# Calculated distance to the site's neighbours and substitution energy of point defects in crystals that contain nickel

For 10 point defects in crystals that contain nickel we collect here the distance to the site's neighbours and substitution energy, obtained from calculations with PET-OMat-S in UPET 0.3.1.

```
crystal     crystal structure                      defect  mean distance to neighbours (Å)  substitution energy (eV)
FeNi6Pt                 Fm-3m  Co-doped, cell of 32 atoms                             2.53                       0.4
TaNi5                   F-43m  Fe-doped, cell of 24 atoms                             2.76                       0.3
Co2NiS4              I4_1/amd  Mg-doped, cell of 28 atoms                             2.48                      -0.1
FeCoNi                   I4mm  Zn-doped, cell of 27 atoms                             2.54                      -0.1
CaZnNiP2                I-4m2  Fe-doped, cell of 25 atoms                             2.32                       0.5
Ni3Cu3Sn2                Pmm2  Pt-doped, cell of 32 atoms                             2.73                      -0.6
NiCuS2                   P3m1  Mn-doped, cell of 36 atoms                             2.30                      -0.4
CoNi2RuSi8               P2/m  Al-doped, cell of 24 atoms                             2.55                       2.5
Ni                        fcc  Rh-doped, cell of 27 atoms                             2.51                       0.2
Be4NiSi                 F-43m  Al-doped, cell of 24 atoms                             2.26                       1.6
```

The substitution energy is highest for Al-doped CoNi2RuSi8 (2.5 eV) and lowest for Pt-doped Ni3Cu3Sn2 (-0.6 eV). No clear connection between the substitution energy and the distance to the site's neighbours emerges from these data. Defect energies are for neutral defects, with atoms exchanged with the pure elements.